**Formation energies of crystals of space group Pnma that contain oxygen**

For 16 crystals of space group Pnma that contain oxygen, the table reports the formation energies. These are calculated values: VASP was used with PBEsol throughout. The mean atomic mass depends only on the formula and is listed for reference, not as a calculated result.

<table>
<tr><th>crystal</th><th>mean atomic mass (u)</th><th>formation energy (eV/atom)</th></tr>
<tr><td>SrHfO3</td><td>62.82</td><td>-3.512</td></tr>
<tr><td>YAlO3</td><td>32.78</td><td>-3.475</td></tr>
<tr><td>ScAlO3</td><td>23.99</td><td>-3.398</td></tr>
<tr><td>Ti2O3</td><td>28.75</td><td>-3.056</td></tr>
<tr><td>La2S2O</td><td>71.59</td><td>-2.735</td></tr>
<tr><td>LiNbO3</td><td>29.57</td><td>-2.650</td></tr>
<tr><td>NbPO5</td><td>29.12</td><td>-2.608</td></tr>
<tr><td>Ba2GeO4</td><td>58.76</td><td>-2.551</td></tr>
<tr><td>Li3PO4</td><td>14.47</td><td>-2.487</td></tr>
<tr><td>Li3NbO4</td><td>22.22</td><td>-2.485</td></tr>
<tr><td>SrZnO2</td><td>46.25</td><td>-2.178</td></tr>
<tr><td>ZnSiO3</td><td>28.29</td><td>-2.176</td></tr>
<tr><td>FePO4</td><td>25.14</td><td>-1.840</td></tr>
<tr><td>WSbO5</td><td>55.09</td><td>-1.627</td></tr>
<tr><td>CuSO4</td><td>26.60</td><td>-1.153</td></tr>
<tr><td>CuBiO2</td><td>76.13</td><td>-0.769</td></tr>
</table>

The formation energy ranges from -3.512 eV/atom for SrHfO3 to -0.769 eV/atom for CuBiO2. Knowing the mean atomic mass of a crystal in this set does not tell you much about its formation energy.